## Comparing oxygen-doped crystals that contain fluorine by change in volume per atom, distance to the site's neighbours and gap between filled and empty levels

For 6 oxygen-doped crystals that contain fluorine we calculated the change in volume per atom, distance to the site's neighbours and gap between filled and empty levels with PBEsol in GPAW, and the results are in the table below.

```
crystal	crystal structure	defect	change in volume (%)	mean distance to neighbours (Å)	gap between filled and empty levels (eV)
SrF2	fluorite	O-doped, cell of 24 atoms	0.5	2.502	0.00
CaF2	fluorite	O-doped, cell of 24 atoms	0.6	2.355	0.00
AlTlF4	I4/mcm	O-doped, cell of 24 atoms	0.3	1.863	0.30
VF2	P4_2/mnm	O-doped, +0.5% biaxial strain in the (001) plane, cell of 24 atoms	-1.2	1.921	0.41
CaCrF4	I4/mcm	O-doped, cell of 24 atoms	-1.9	1.893	0.65
Ba2BrClF2	P4mm	O-doped, cell of 24 atoms	-0.8	3.072	0.94
```

On the whole, the change in volume per atom and the gap between filled and empty levels move in opposite directions: a larger change in volume per atom tends to come with a smaller gap between filled and empty levels. O-doped Ba2BrClF2 and O-doped VF2 do not follow this. The change in volume per atom of O-doped Ba2BrClF2 is larger (-0.8 % versus -1.2 %), but its gap between filled and empty levels of 0.94 eV is larger than the 0.41 eV of O-doped VF2.